# Calculated density and lattice parameter a for crystals of space group I4/mmm

Listed are 9 crystals of space group I4/mmm with their density and lattice parameter a, as calculated with MS2 in GPAW.

```
crystal,density (g/cm³),a (Å)
CoNi2Ge6,7.6,3.98
CoNi2Si6,5.0,3.79
YNi2B2C,6.2,3.50
LuNi2B2C,8.8,3.42
NbGe2,8.3,3.36
MoSi2,6.3,3.20
WMo2,13.4,3.14
Re2W,20.6,3.11
Al2Ga,4.1,2.89
```

The lattice parameter a is largest for CoNi2Ge6, at 3.98 Å, and smallest for Al2Ga, at 2.89 Å. The density and the lattice parameter a show no clear relation in this table.